**Results of a calculation of effective electron mass and band gap for crystals that contain titanium**

For this numerical experiment the effective electron mass and band gap of 12 crystals that contain titanium were calculated with r2SCAN, using VASP, and the results are collected in the following table. As a preliminary step, the crystal structures had been relaxed with PBE, and these structures were then used unchanged. The mean atomic mass listed for each crystal follows from its formula alone and does not come from the calculations. It should be kept in mind that such calculations cannot tell whether each of these crystals can be made, and several are known only on paper.

<table>
<tr><th>crystal</th><th>electron mass (mₑ)</th><th>band gap (eV)</th><th>mean atomic mass (u)</th></tr>
<tr><td>Ti3Pt3SiGe2 (C222_1)</td><td>0.58</td><td>1.1</td><td>100.24</td></tr>
<tr><td>Ti3Pt3SiGe2 (C222)</td><td>0.59</td><td>1.1</td><td>100.24</td></tr>
<tr><td>Ba3Ti2SnO9 (P4/mmm)</td><td>0.71</td><td>2.1</td><td>51.36</td></tr>
<tr><td>SrTi2PbO6 (Fm-3m)</td><td>0.66</td><td>2.2</td><td>48.65</td></tr>
<tr><td>Hf4Ti2SiGeO16 (Pmmm)</td><td>1.27</td><td>1.9</td><td>48.60</td></tr>
<tr><td>Sr2TiSnO6 (I4/m)</td><td>0.61</td><td>3.3</td><td>43.78</td></tr>
<tr><td>HfTi2O6 (C222)</td><td>1.32</td><td>4.1</td><td>41.14</td></tr>
<tr><td>BaCaTi2O6 (P4/mmm)</td><td>0.63</td><td>2.2</td><td>36.91</td></tr>
<tr><td>Ti2SnO6 (C222)</td><td>1.59</td><td>3.9</td><td>34.49</td></tr>
<tr><td>KScTi2O6 (Amm2)</td><td>4.67</td><td>2.9</td><td>27.58</td></tr>
<tr><td>MgTiO3 (I4/mcm)</td><td>0.84</td><td>2.5</td><td>24.03</td></tr>
<tr><td>Mg2TiSiO6 (R3)</td><td>2.32</td><td>3.8</td><td>22.06</td></tr>
</table>

The calculated effective electron mass reaches its largest value for KScTi2O6, namely 4.67 mₑ, and its smallest for Ti3Pt3SiGe2 (C222_1), namely 0.58 mₑ. On the whole, the mean atomic mass is lower where the effective electron mass is larger, even if not every pair of crystals follows this pattern.

Not all crystals follow the trend, as Ba3Ti2SnO9 and Sr2TiSnO6 show. The effective electron mass is larger for Ba3Ti2SnO9 (0.71 mₑ versus 0.61 mₑ), but the mean atomic mass of Ba3Ti2SnO9, 51.36 u, is higher than that of Sr2TiSnO6, 43.78 u. A second departure from this tendency appears for Hf4Ti2SiGeO16 and BaCaTi2O6: although Hf4Ti2SiGeO16 has the larger effective electron mass (1.27 mₑ against 0.63 mₑ), its mean atomic mass of 48.60 u is higher than the 36.91 u found for BaCaTi2O6.